Density of states near the Fermi level and Fermi velocity of crystals of the CsCl type: calculated values

This table holds calculated density of states near the Fermi level and Fermi velocity for 16 crystals of the CsCl type. The calculations used LDA and were run in FLEUR. For the structures, I used the result of a relaxation with PBEsol done before these runs. I did not calculate the mean atomic mass. It comes directly from the chemical formula.

```
crystal  mean atomic mass (u)  DOS within 0.2 eV of the Fermi level (states/eV per atom)  mean Fermi velocity (×10⁵ m/s)
CaHg                   120.33                                                      0.564                             7.7
VMn                     52.94                                                      0.372                             5.1
GaCo                    64.33                                                      0.602                             2.6
InSb                   118.29                                                      0.587                            11.1
CdAg                   110.14                                                      0.246                            15.7
ZrZn                    78.30                                                      0.293                             3.3
MnPb                   131.07                                                      1.357                             3.3
AlRu                    64.03                                                      0.772                             5.7
YIn                    101.86                                                      0.502                             4.1
FeNi                    57.27                                                      1.639                             2.4
HfPb                   192.84                                                      1.238                             3.4
SrCa                    63.85                                                      1.408                             2.5
FePd                    81.13                                                      1.568                             2.7
AlCu                    45.26                                                      0.325                             9.0
MnPd                    80.68                                                      0.661                             5.3
FePt                   125.46                                                      1.530                             2.9
```

- The Fermi velocity and the density of states near the Fermi level tend to move in opposite directions in this set.
- An exception to this is AlRu. Its Fermi velocity (5.7 ×10⁵ m/s) is higher than that of ZrZn (3.3 ×10⁵ m/s), yet its density of states near the Fermi level (0.772 states/eV per atom) is higher than the 0.293 states/eV per atom of ZrZn.
- MnPb and GaCo likewise do not follow the tendency. With 3.3 ×10⁵ m/s against 2.6 ×10⁵ m/s, MnPb has the higher Fermi velocity, while its density of states near the Fermi level, 1.357 states/eV per atom, is higher than the 0.602 states/eV per atom of GaCo.
- Along FeNi 2.4 ×10⁵ m/s, FePd 2.7 ×10⁵ m/s, FePt 2.9 ×10⁵ m/s, where one element moves down its group, the Fermi velocity rises step by step.
- Of the crystals in the table, CdAg has the highest Fermi velocity, at 15.7 ×10⁵ m/s, and FeNi has the lowest Fermi velocity, at 2.4 ×10⁵ m/s.
- Averaged over the 3 crystals that contain iron, the Fermi velocity is 2.7 ×10⁵ m/s. For the rest it is 6.1 ×10⁵ m/s.